### How crystals of space group R3m that contain nitrogen compare in minimum direct gap and mean nearest-neighbour distance

This table gathers 7 crystals of space group R3m that contain nitrogen and gives the minimum direct gap and mean nearest-neighbour distance of each, as PBE predicts them in VASP.

\begin{tabular}{lrr}
\hline
crystal & minimum direct gap (eV) & mean nearest-neighbour distance (Å) \\
\hline
Y2Al2BN5 & 1.75 & 1.88 \\
Sc3AlInN5 & 1.66 & 2.22 \\
ScAl2In2N5 & 1.05 & 1.99 \\
Y3Sc3AlN7 & 1.00 & 2.29 \\
GaInB2N4 & 0.64 & 1.70 \\
Al5P4N & 0.58 & 2.23 \\
Ga3In2N5 & 0.22 & 2.00 \\
\hline
\end{tabular}

We find no obvious pattern linking the minimum direct gap to the mean nearest-neighbour distance across the table.